## Calculated mean nearest-neighbour distance, density and formation energy for crystals that contain tantalum

For 12 crystals that contain tantalum, the mean nearest-neighbour distance, density and formation energy were calculated with MACE-MPA-0 in MACE, and the results are collected below. The column with the mean atomic mass comes from the formula of each crystal, not from the calculations.

```
crystal      structure  mean atomic mass (u)  mean nearest-neighbour distance (Å)  density (g/cm³)  formation energy (eV/atom)
NaLiTaNbO6          C2                  40.0                                 2.02              4.9                       −2.68
Ta2SbAsO8         Pnn2                  57.2                                 1.92              6.8                       −2.36
Lu2TaNbO8        I-4m2                  62.6                                 1.93              7.2                       −3.27
TiTaAlC            R3m                  67.0                                 2.32              7.7                       −0.62
ZrTiTa2Si4        Pmm2                  76.7                                 2.62              7.9                       −0.38
Ta3Nb3AsP5          Cm                  87.6                                 2.52              9.2                       −0.86
TaSiGe            I4mm                  93.9                                 2.73             10.1                       −0.28
TiTa2NbN4         P3m1                  69.8                                 2.18             11.1                       −1.27
Ta4Co7Ge6        Im-3m                  92.5                                 2.48             11.4                       −0.28
Ta3Ni3SiGe2        P-6                  99.1                                 2.44             11.7                       −0.45
Ta2NbSb           Ama2                 144.1                                 2.72             12.9                       −0.17
Hf2Ta3N5          Amm2                  97.0                                 2.24             14.4                       −1.20
```

The mean nearest-neighbour distance and the formation energy largely go together: a larger mean nearest-neighbour distance usually comes with a higher formation energy. One exception is Ta3Nb3AsP5, which has a larger mean nearest-neighbour distance than Ta3Ni3SiGe2 (2.52 Å against 2.44 Å) but a lower formation energy (−0.86 eV/atom against −0.45 eV/atom). The largest mean nearest-neighbour distance belongs to TaSiGe (2.73 Å) and the smallest to Ta2SbAsO8 (1.92 Å).